Density and mean nearest-neighbour distance of crystals of the CdI2 type

Using VASP 6.6.1 with rVV10, we calculated the density and mean nearest-neighbour distance of 10 crystals of the CdI2 type. The table summarises these values. The mean atomic mass is simply worked out from the formula, so it is not a result of the calculations.

| crystal | mean atomic mass (u) | density (g/cm³) | mean nearest-neighbour distance (Å) |
|---|---|---|---|
| VCl2 | 41 | 3.122 | 2.505 |
| GeCl2 | 48 | 3.083 | 2.719 |
| Se2C | 57 | 5.336 | 2.309 |
| HfS2 | 81 | 5.927 | 2.567 |
| MoSe2 | 85 | 6.583 | 2.593 |
| VTe2 | 102 | 6.340 | 2.746 |
| HfSe2 | 112 | 7.200 | 2.707 |
| ZrTe2 | 115 | 6.077 | 2.942 |
| SnTe2 | 125 | 6.267 | 3.124 |
| HfTe2 | 145 | 7.607 | 2.923 |

There is a general tendency for the mean atomic mass to be higher in crystals whose mean nearest-neighbour distance is larger. Compare GeCl2 with HfS2. Although the mean nearest-neighbour distance of GeCl2 (2.719 Å) is larger than that of HfS2 (2.567 Å), the mean atomic mass of GeCl2 (48 u) is lower than that of HfS2 (81 u). The mean nearest-neighbour distance ranges from 2.309 Å for Se2C up to 3.124 Å for SnTe2.